This table lists the density, mean nearest-neighbour distance and minimum direct gap of 9 crystals that contain selenium. All values were calculated with PBE+D3(BJ) in GPAW.

```
crystal	density (g/cm³)	mean nearest-neighbour distance (Å)	minimum direct gap (eV)
ZrHf4Se10 (P-3m1)	7.3	2.67	1.0
ZrHf4Se10 (C2/m)	7.3	2.67	0.2
ZrSn3Se4S4 (P3m1)	5.2	2.63	0.8
In2Se2S (Cm)	5.6	2.59	0.7
Cd2SeS (P3m1)	5.2	2.56	0.8
Zr2SeS3 (Cm)	4.5	2.54	0.4
Sb3AsSe3 (R3m)	5.6	2.49	1.1
Zr2Se3S3 (Pm)	4.9	2.42	0.5
Mg3H4Se5 (P-3m1)	3.6	1.89	2.5
```

As a rule, the density is higher where the mean nearest-neighbour distance is larger. This is a tendency, not a strict law. ZrSn3Se4S4 and Sb3AsSe3 are an example where the tendency fails: the mean nearest-neighbour distance of ZrSn3Se4S4 is larger (2.63 Å against 2.49 Å), and still its density, 5.2 g/cm³, is lower than the 5.6 g/cm³ found for Sb3AsSe3.